We calculated the elastic constant C12 and band gap of 11 crystals that contain zinc with r2SCAN, using the unnamed plane-wave code, and the results are collected in the following table.

```json
[
  {"crystal": "ZnO (zinc blende)", "C12 (GPa)": 137.1, "band gap (eV)": 1.13},
  {"crystal": "HfZn2 (cubic Laves)", "C12 (GPa)": 77.3, "band gap (eV)": 0.00},
  {"crystal": "ZrZn2 (cubic Laves)", "C12 (GPa)": 74.5, "band gap (eV)": 0.00},
  {"crystal": "TiZn2 (cubic Laves)", "C12 (GPa)": 68.3, "band gap (eV)": 0.00},
  {"crystal": "ZnS (R3m)", "C12 (GPa)": 58.8, "band gap (eV)": 2.73},
  {"crystal": "Mg2ZnAg (Heusler)", "C12 (GPa)": 57.3, "band gap (eV)": 0.00},
  {"crystal": "ZnSiAs2 (I-42d)", "C12 (GPa)": 52.0, "band gap (eV)": 1.43},
  {"crystal": "YZn2 (cubic Laves)", "C12 (GPa)": 50.7, "band gap (eV)": 0.00},
  {"crystal": "Zn3TeSeS (P3m1)", "C12 (GPa)": 44.5, "band gap (eV)": 0.78},
  {"crystal": "Y3ZnTlP4 (P-43m)", "C12 (GPa)": 31.7, "band gap (eV)": 1.21},
  {"crystal": "Mg6Zn2BN (P4/mmm)", "C12 (GPa)": 23.3, "band gap (eV)": 0.00}
]
```

Of all entries, ZnO shows the highest elastic constant C12, 137.1 GPa, and Mg6Zn2BN the lowest, 23.3 GPa. In the present data, the elastic constant C12 gives no reliable indication of the band gap. Down the group, the elastic constant C12 increases at each step: TiZn2 68.3 GPa, ZrZn2 74.5 GPa, HfZn2 77.3 GPa.